### Crystals of space group Cm that contain tellurium and their calculated Young's modulus and lattice parameter c

Listed below are the Young's modulus and lattice parameter c of 9 crystals of space group Cm that contain tellurium. The values were calculated with the unnamed code at the r2SCAN+D3(BJ) level.

```
crystal,Young's modulus (GPa),c (Å)
ZrHf2TeSeS4,53,6.283
AsP3Te6,43,6.889
Ga4Te3S,43,6.833
Ti3TeS5,59,6.499
Ga4TeSe2S,47,6.551
Bi4TeSe5,43,7.196
Bi2Te2Se,39,7.391
Ga4Te2SeS,41,6.662
As3PTe6,49,6.987
```

Crystals with a higher Young's modulus tend to show a smaller lattice parameter c. One counterexample is found in As3PTe6, whose Young's modulus is higher than that of Ga4Te2SeS (49 GPa against 41 GPa) while its lattice parameter c is larger (6.987 Å against 6.662 Å). With 59 GPa, the Young's modulus of Ti3TeS5 is the highest in the set. The lowest Young's modulus, 39 GPa, is calculated for Bi2Te2Se.